Results for films that contain oxygen, mean nearest-neighbour distance and band gap

For 11 films that contain oxygen, mean nearest-neighbour distance and band gap were computed with PBEsol, using Quantum ESPRESSO 7.5, and are collected below.

| crystal | crystal structure | film | mean nearest-neighbour distance (Å) | band gap (eV) |
|---|---|---|---|---|
| YOF(100) | P4/nmm | 3.8 Å | 2.131 | 4.27 |
| Bi2SO2(101) | I4/mmm | 10.9 Å | 2.326 | 1.63 |
| ZrTiPb2O6(010) | Amm2 | 12.0 Å | 2.029 | 2.38 |
| CoPtSeO(11-20) | R3m | 9.2 Å | 1.999 | 0.00 |
| TaVO4(100) | Cmmm | 6.6 Å | 1.877 | 0.00 |
| SrCa3O4(11-20) | R-3m | 8.6 Å | 2.307 | 1.97 |
| LiAlO2(001) | P4_12_12 | 6.3 Å | 1.740 | 3.85 |
| Na3VO4(100) | I-42m | 7.5 Å | 1.893 | 2.16 |
| LiCdO2(11-20) | R-3m | 9.6 Å | 2.055 | 0.00 |
| ZrHfO4(010) | Pc | 15.1 Å | 2.061 | 3.52 |
| SiGeO4(010) | Pc | 21.2 Å | 1.653 | 2.91 |

No clear relation between band gap and mean nearest-neighbour distance shows up in this table. Range of mean nearest-neighbour distance: from 1.653 Å for SiGeO4(010) up to 2.326 Å for Bi2SO2(101).